Listed here are 19 crystals that contain calcium with their mean nearest-neighbour distance, longitudinal speed of sound, Young's modulus and elastic constant C44, all calculated with LDA using CP2K.

| crystal | mean nearest-neighbour distance (Å) | longitudinal speed of sound (km/s) | Young's modulus (GPa) | C44 (GPa) |
|---|---|---|---|---|
| CaPb3 (Cu3Au type) | 3.376 | 2.741 | 54.6 | 26 |
| CaPbO3 (R-3) | 2.143 | 5.207 | 138.2 | 53 |
| CaCdHg6S8 (P-42m) | 2.530 | 3.449 | 36.1 | 18 |
| Ca4P2O (I4/mmm) | 2.489 | 7.037 | 119.2 | 42 |
| Ca4Sb2O (I4/mmm) | 2.626 | 5.118 | 94.8 | 32 |
| Ca3AsCl3 (Pm-3m) | 2.814 | 5.509 | 73.5 | 21 |
| CaCd3 (Cu3Au type) | 3.182 | 3.416 | 55.0 | 29 |
| Ca3AsBr3 (Pm-3m) | 2.900 | 4.586 | 66.9 | 19 |
| CaSn3 (Cu3Au type) | 3.285 | 3.602 | 63.1 | 29 |
| Rb2Ca2SbAs (P4mm) | 3.147 | 3.288 | 29.2 | 7 |
| CaGe2 (R-3m) | 2.682 | 4.829 | 92.9 | 45 |
| Ca2BiCl (P3m1) | 2.850 | 3.317 | 27.3 | 6 |
| CaB6 (Pm-3m) | 1.847 | 10.340 | 220.5 | 41 |
| Ca2Ge (antifluorite) | 3.065 | 5.089 | 63.6 | 21 |
| CaSe (rock salt) | 2.909 | 5.197 | 95.0 | 31 |
| Ca4Bi2O (I4/mmm) | 2.651 | 4.208 | 87.4 | 28 |
| Ca3SbCl3 (Pm-3m) | 2.906 | 4.966 | 62.2 | 17 |
| Ca3AsI3 (Pm-3m) | 3.039 | 4.002 | 57.8 | 16 |
| CaCd (CsCl type) | 3.223 | 3.688 | 53.3 | 35 |

At 220.5 GPa, the Young's modulus of CaB6 is the highest in the table. The Young's modulus of Ca2BiCl, at 27.3 GPa, is the lowest. There is a general tendency for a higher longitudinal speed of sound to be accompanied by a higher Young's modulus. Compare Ca3AsCl3 with Ca4Sb2O: the longitudinal speed of sound is 5.509 km/s for Ca3AsCl3 and 5.118 km/s for Ca4Sb2O, so higher for Ca3AsCl3, whereas the Young's modulus of Ca3AsCl3, 73.5 GPa, is lower than that of Ca4Sb2O, 94.8 GPa. The mean Young's modulus is 109.9 GPa for the 4 crystals that contain oxygen and 70.1 GPa for the remainder.